## Calculated density and volume per atom of crystals that contain oxygen

Calculations with LDA in ABINIT gave the density and volume per atom of 16 crystals that contain oxygen. The table shows the results. The mean atomic mass comes from the chemical formula, not from the calculations.

| crystal | structure | mean atomic mass (u) | density (g/cm³) | volume per atom (Å³) |
|---|---|---|---|---|
| MnO2 | P-3m1 | 29.0 | 4.81 | 10.01 |
| CO2 | I-42d | 14.7 | 3.31 | 7.36 |
| MgO2 | R-3m | 18.8 | 3.24 | 9.63 |
| BaTiO3 | Amm2 | 46.6 | 6.24 | 12.41 |
| HfO2 | fluorite | 70.2 | 11.45 | 10.18 |
| Al2O3 | R-3c | 20.4 | 4.08 | 8.31 |
| La2O3 | P-3m1 | 65.2 | 6.91 | 15.66 |
| BaTiO3 | P4mm | 46.6 | 6.26 | 12.38 |
| La2O3 | P6/mmm | 65.2 | 4.91 | 22.05 |
| MnO | wurtzite | 35.5 | 4.66 | 12.63 |
| SnO | Pmn2_1 | 67.4 | 6.45 | 17.35 |
| HfO2 | P2_12_12 | 70.2 | 11.27 | 10.34 |
| PbO | P4/nmm | 111.6 | 9.66 | 19.18 |
| BaRuO3 | cubic perovskite | 57.3 | 7.76 | 12.25 |
| PbO | Pbcm | 111.6 | 10.15 | 18.26 |
| PbO2 | fluorite | 79.7 | 10.79 | 12.27 |

The density ranges from 3.24 g/cm³ for MgO2 to 11.45 g/cm³ for HfO2 (fluorite). In most cases, a higher density comes with a higher mean atomic mass.

HfO2 (fluorite) and PbO (P4/nmm) go against this trend. HfO2 (fluorite) has the higher density of the two, 11.45 g/cm³ against 9.66 g/cm³. Yet its mean atomic mass is lower: 70.2 u against 111.6 u. The atoms of PbO (P4/nmm) are heavier than those of HfO2 (fluorite). They also take up more room, 19.18 Å³ per atom against 10.18 Å³. This is why PbO (P4/nmm) is still the less dense crystal.